# Electron affinity, mean nearest-neighbour distance, ionisation energy and surface energy across films with (001) faces

What follows are the calculated electron affinity, mean nearest-neighbour distance, ionisation energy and surface energy of 11 films with (001) faces. The method was PBE, and the program was VASP 6.6.1.

```
crystal	crystal structure	film	electron affinity (eV)	mean nearest-neighbour distance (Å)	ionisation energy (eV)	surface energy (J/m²)
SiGeO4(001)	P2/c	7.0 Å	4.4	1.71	7.16	1.3
NaTaO3(001)	Pnma	11.1 Å	3.3	2.01	6.26	0.9
YTaO4(001)	P2_1/c	11.3 Å	2.3	1.98	6.11	1.0
BaS(001)	rock salt	12.9 Å	2.1	3.14	4.22	0.3
TiO2(001)	P2_1/c	7.5 Å	4.8	1.84	7.64	0.5
Ag2SO4(001)	Fddd	15.3 Å	4.8	1.72	6.09	0.3
LuTaO4(001)	P2/c	7.9 Å	3.1	1.95	6.30	1.4
TiS2(001)	Fd-3m	4.9 Å	5.3	2.30	6.02	0.3
HfO2(001)	P2_1/c	7.9 Å	2.9	1.99	7.18	1.3
GaN(001)	rock salt	12.8 Å	4.6	2.12	4.69	0.8
PbS(001)	rock salt	12.1 Å	3.1	2.75	4.51	0.1
```

The surface energy is highest for LuTaO4(001) (1.4 J/m²) and lowest for PbS(001) (0.1 J/m²). The surface energy and the ionisation energy mostly move together. A higher surface energy usually comes with a higher ionisation energy. The tendency does not hold for YTaO4(001) and TiO2(001). Of the two, YTaO4(001) has the higher surface energy, at 1.0 J/m² compared with 0.5 J/m². But its ionisation energy of 6.11 eV is lower than the 7.64 eV of TiO2(001). GaN(001) and Ag2SO4(001) likewise do not fit. The surface energy of GaN(001) (0.8 J/m²) is higher than that of Ag2SO4(001) (0.3 J/m²). The ionisation energy of GaN(001) (4.69 eV) is nevertheless lower than that of Ag2SO4(001) (6.09 eV). The mean surface energy comes to 0.2 J/m² for the 4 crystals that contain sulfur. It comes to 1.0 J/m² for all the others.